### Calculated band gaps for crystals that contain indium

Calculations with LMBJ in VASP supplied the band gaps shown for the 15 crystals that contain indium in this table. Structural relaxation was done separately, with r2SCAN, prior to the calculations reported here. The mean atomic mass in the table is not a calculated result but follows directly from the chemical formula.

\begin{tabular}{lrrr}
\hline
crystal & structure & band gap (eV) & mean atomic mass (u) \\
\hline
In2O3 & C2/m & 3.121 & 55.5 \\
AlIn2Sb3 & P3m1 & 0.713 & 103.7 \\
In2CuBiSe2 & I-4m2 & 0.000 & 110.0 \\
GaInAu2S4 & I-42m & 0.461 & 88.3 \\
AlGaInP3 & Imm2 & 2.304 & 50.7 \\
Ga3In2N5 & I-4m2 & 1.654 & 50.9 \\
In2GeTe & I-42d & 0.417 & 107.5 \\
In3Sb2As & Imm2 & 0.195 & 110.5 \\
In2AgBiSe2 & I-4m2 & 0.000 & 117.4 \\
Li2GaInS4 & I-42m & 3.375 & 40.8 \\
In3As2P & I-4m2 & 0.826 & 87.5 \\
AlGaInAs3 & Imm2 & 1.360 & 72.7 \\
GaInCu2S4 & I-42m & 0.917 & 55.0 \\
AlGaInSb3 & Imm2 & 0.814 & 96.1 \\
GaInAg2S4 & I-42m & 1.611 & 66.1 \\
\hline
\end{tabular}

For AlGaInP3 2.304 eV, AlGaInAs3 1.360 eV, AlGaInSb3 0.814 eV, the band gap drops at every step as the changing element moves further down its group. On the whole, the band gap runs against the mean atomic mass. Where the mean atomic mass is higher, the band gap is usually smaller. Among the crystals that break the pattern are In2O3 and Ga3In2N5, where a higher mean atomic mass for In2O3 (55.5 u against 50.9 u) goes with a larger band gap (3.121 eV against 1.654 eV). GaInAg2S4 is also an exception when set beside GaInCu2S4, because its mean atomic mass of 66.1 u is higher than the 55.0 u of GaInCu2S4 while its band gap of 1.611 eV is larger than the 0.917 eV of GaInCu2S4. Although In2O3 and GaInCu2S4 are almost equal in mean atomic mass (55.5 u and 55.0 u), they differ markedly in band gap (3.121 eV and 0.917 eV).